Effective hole mass and minimum direct gap of crystals of four elements

For 8 crystals of four elements, the effective hole mass and minimum direct gap were calculated with vdW-DF-C09, using SIESTA 5.4.2. The results are gathered in the table below. The crystal structures were relaxed beforehand with PBEsol, a different method from the one used for these values. We should keep in mind that the mean atomic mass is taken from the formula. It is not a calculated result.

| crystal | structure | mean atomic mass (u) | hole mass (mₑ) | minimum direct gap (eV) |
|---|---|---|---|---|
| AlCuGeSe4 | I-4 | 68.43 | 0.29 | 1.0 |
| MgZn4Se4S | R3m | 63.38 | 0.32 | 1.6 |
| LaLuMgSe4 | I4mm | 93.44 | 0.60 | 1.5 |
| ScInAg2F6 | Fm-3m | 48.95 | 0.84 | 0.4 |
| Na2ScInF6 | Fm-3m | 31.97 | 0.95 | 2.6 |
| ZnPbSb4O12 | P-31m | 52.87 | 1.46 | 2.1 |
| BaLaBiCl8 | C2 | 69.89 | 1.63 | 3.0 |
| La2TaNbO8 | C2 | 56.64 | 2.00 | 3.8 |

Crystals with a larger effective hole mass tend to have a larger minimum direct gap as well. An exception is ScInAg2F6. Its effective hole mass (0.84 mₑ) is larger than that of MgZn4Se4S (0.32 mₑ), while its minimum direct gap (0.4 eV) is smaller than that of MgZn4Se4S (1.6 eV). The 3 crystals that contain lanthanum have a mean minimum direct gap of 2.8 eV, while the others average 1.5 eV. Of all the crystals listed, La2TaNbO8 has the largest minimum direct gap, at 3.8 eV. The smallest minimum direct gap belongs to ScInAg2F6, at 0.4 eV.

The calculations describe each crystal as if it existed, but they do not show that it can be made, and some of these crystals exist only on paper.